Films that contain tungsten: mean nearest-neighbour distance and surface energy

For 15 films that contain tungsten, the mean nearest-neighbour distance and surface energy listed here were obtained from calculations with PET-OMat-S, carried out in UPET.

```
crystal          crystal structure    film  mean nearest-neighbour distance (Å)  surface energy (J/m²)
Nb2W5(001)                    C2/m   5.2 Å                               2.6204                   3.21
W5Mo(010)                     Cmmm   9.0 Å                               2.6787                   3.11
Ta2W(100)                     Fmmm   9.7 Å                               2.6772                   2.98
Ta2W3(010)                    Fmmm   4.6 Å                               2.6436                   2.77
NbWMo(001)                    Cmcm  11.4 Å                               2.7144                   2.76
Zr3RuW2Si3(010)               Amm2   6.1 Å                               2.5795                   2.47
TiW(010)                      Cmmm   4.5 Å                               2.6311                   2.23
TaW3Si8(001)                  C2/m  11.9 Å                               2.5727                   2.17
TiWPC(11-20)                   R3m   6.3 Å                               2.1755                   1.90
AlWCN(11-20)                  P3m1   4.7 Å                               1.9092                   1.68
Ta3WO8(010)                   Cmmm   3.5 Å                               1.9853                   1.27
ScWO4(010)                    Cmmm  13.9 Å                               2.0015                   0.65
CaWO4(001)                  I4_1/a  11.5 Å                               1.9206                   0.41
Ag4WO4(001)                 I4/mmm   7.3 Å                               2.1233                   0.33
Tl2WCl6(110)                 Fm-3m  10.7 Å                               2.5950                   0.05
```

The highest surface energy in the table belongs to Nb2W5(001) (3.21 J/m²). The lowest is that of Tl2WCl6(110) (0.05 J/m²). As a rule, the surface energy and the mean nearest-neighbour distance rise together in this table, although individual crystals may depart from this. An exception is found in AlWCN(11-20) and Tl2WCl6(110). The surface energy of AlWCN(11-20) is higher (1.68 J/m² against 0.05 J/m²), but its mean nearest-neighbour distance, at 1.9092 Å, is smaller than that of Tl2WCl6(110), at 2.5950 Å.